## Computed density, volume per atom and formation energy for a set of crystals that contain lead

The density, volume per atom and formation energy shown for these 9 crystals that contain lead are calculated values, obtained with PBEsol in VASP. One column stands apart: the mean atomic mass follows from the composition, not from the calculations. A calculation can describe a crystal without showing that it can be made. Some of the crystals here exist only on paper.

| crystal | structure | density (g/cm³) | volume per atom (Å³) | formation energy (eV/atom) | mean atomic mass (u) |
|---|---|---|---|---|---|
| SrPb3Se4 | Pm-3m | 7.37 | 28.858 | -0.9176 | 128.14 |
| HgPbSe | P4/nmm | 9.81 | 27.462 | -0.3285 | 162.25 |
| GePb2Se3 | P3m1 | 7.71 | 25.984 | -0.4194 | 120.66 |
| GePb3C2 | Imm2 | 8.93 | 22.256 | 1.1536 | 119.71 |
| SrCu4PbO4 | I-4m2 | 7.02 | 14.510 | -1.0442 | 61.30 |
| ScPb2BiO6 | Pmm2 | 8.78 | 14.458 | -1.6541 | 76.43 |
| LuPb2SbO6 | P4/mmm | 9.45 | 14.184 | -1.7967 | 80.71 |
| Ag2PdPbO4 | I-4m2 | 9.18 | 13.414 | -0.3995 | 74.17 |
| LaFe2PbO6 | R32 | 8.24 | 11.157 | -1.8990 | 55.38 |

Where the mean atomic mass is higher, the volume per atom is usually larger too. The rule does not hold for every pair. LuPb2SbO6 has a higher mean atomic mass than SrCu4PbO4 (80.71 u against 61.30 u), yet a smaller volume per atom (14.184 Å³ against 14.510 Å³). The largest volume per atom in the table belongs to SrPb3Se4, at 28.858 Å³, and the smallest volume per atom to LaFe2PbO6, at 11.157 Å³. A mean volume per atom of 13.545 Å³ for the 5 crystals that contain oxygen stands against 26.140 Å³ for all the others.